17 niobium-doped crystals, each with its change in volume per atom, substitution energy and maximum gap near the Fermi level. The numbers come from my r2SCAN calculations in VASP 6.6.1.

| crystal | crystal structure | defect | change in volume (%) | substitution energy (eV) | max. gap near the Fermi level (eV) |
|---|---|---|---|---|---|
| Zr3HfO8 | I-42m | Nb-doped, cell of 48 atoms | -0.38 | 3.33 | 3.36 |
| TaCuS3 | Pnma | Nb-doped, cell of 40 atoms | -0.06 | 0.08 | 0.57 |
| SrTiO3 | I4/mcm | Nb-doped, cell of 40 atoms | 1.23 | 1.34 | 2.38 |
| ZrHf3O8 | Amm2 | Nb-doped, cell of 24 atoms | -0.44 | 3.62 | 3.32 |
| Sn4Se3S5 | R3m | Nb-doped, cell of 24 atoms | -0.51 | -0.95 | 0.45 |
| ZrHfTi2O8 | P2 | Nb-doped, cell of 24 atoms | 1.45 | 1.96 | 3.12 |
| LiPF6 | R-3 | Nb-doped, cell of 32 atoms | 7.43 | -3.30 | 5.46 |
| Na2MoO4 | spinel | Nb-doped, cell of 28 atoms | 1.06 | 0.91 | 4.38 |
| AlN | wurtzite | Nb-doped, cell of 48 atoms | 1.53 | 4.04 | 2.98 |
| W3MoO12 | Pmm2 | Nb-doped, cell of 32 atoms | 1.15 | -0.12 | 0.96 |
| LaYTa2O8 | C2 | Nb-doped, cell of 24 atoms | 0.05 | 0.43 | 4.23 |
| Ta2O5 | Cmmm | Nb-doped, cell of 28 atoms | -0.03 | 0.62 | 2.50 |
| LuYTa2O8 | C2 | Nb-doped, cell of 24 atoms | 0.00 | 0.44 | 4.17 |
| BaWO4 | I4_1/a | Nb-doped, cell of 24 atoms | 0.26 | 1.21 | 4.75 |
| ZrO2 | P4_2/nmc | Nb-doped, cell of 24 atoms | -0.73 | 3.32 | 3.34 |
| YVO4 | I4_1/amd | Nb-doped, cell of 36 atoms | 1.58 | -0.34 | 3.41 |
| HfTiO4 | Pmma | Nb-doped, cell of 24 atoms | 1.83 | 1.47 | 2.45 |

There is no obvious link between the maximum gap near the Fermi level and the change in volume per atom in these data. The change in volume per atom ranges from -0.73 % for Nb-doped ZrO2 to 7.43 % for Nb-doped LiPF6.

Neutral defects only. Each energy is for atoms exchanged with the pure elements.